This table holds calculated values of the degree of spin polarisation near the Fermi level and volume per atom for 6 crystals of two elements. All calculations used PBEsol and were run in the unnamed code.

```
crystal    structure  degree of spin polarisation (%)  volume per atom (Å³)
CrS        NiAs type                              0.1                  13.4
FeIr3     Cu3Au type                              2.3                  13.1
LuMn2    cubic Laves                             33.1                  14.3
Cr3Te4          C2/m                             34.8                  23.0
FePb           P2_13                             59.8                  18.1
VSe2            Imma                             93.7                  33.5
```

Of all entries, VSe2 has the highest degree of spin polarisation near the Fermi level (93.7 %), while CrS has the lowest (0.1 %). In most cases, the crystal with the larger volume per atom also has the higher degree of spin polarisation near the Fermi level. Against the tendency, the degree of spin polarisation near the Fermi level of CrS is lower than that of FeIr3 (0.1 % against 2.3 %), even though CrS has the larger volume per atom (13.4 Å³ against 13.1 Å³).